The table lists the lattice parameter a and density of 17 crystals of the CsCl type, calculated with PBE+D3(BJ) in VASP. The mean atomic mass is not a result of the calculations but follows from the formula.

| crystal | a (Å) | density (g/cm³) | mean atomic mass (u) |
|---|---|---|---|
| NaH | 2.896 | 1.64 | 12.00 |
| NaCl | 3.439 | 2.39 | 29.22 |
| TiAl | 3.139 | 4.02 | 37.42 |
| PN | 2.638 | 4.07 | 22.49 |
| CsI | 4.565 | 4.53 | 129.91 |
| AlNi | 2.858 | 6.10 | 42.84 |
| LiAg | 3.079 | 6.53 | 57.41 |
| ScAg | 3.384 | 6.55 | 76.41 |
| MgRh | 3.073 | 7.28 | 63.61 |
| FeCo | 2.817 | 8.53 | 57.39 |
| BePd | 2.789 | 8.84 | 57.72 |
| BiS | 3.544 | 8.99 | 120.52 |
| PbTe | 3.935 | 9.12 | 167.40 |
| PbSe | 3.723 | 9.21 | 143.09 |
| GaCo | 2.851 | 9.22 | 64.33 |
| InRh | 3.201 | 11.02 | 108.86 |
| ScPt | 3.264 | 11.47 | 120.02 |

Crystals with a higher density mostly have a higher mean atomic mass as well. BePd and CsI go against this tendency: BePd has the higher density (8.84 g/cm³ against 4.53 g/cm³), yet its mean atomic mass is lower (57.72 u against 129.91 u). We compare the two factors of the density. The mean atomic mass of CsI is higher, which raises its density, but its volume per atom of 47.6 Å³ exceeds the 10.8 Å³ of BePd by enough that CsI is still the less dense crystal. The density peaks at 11.47 g/cm³ for ScPt and bottoms out at 1.64 g/cm³ for NaH.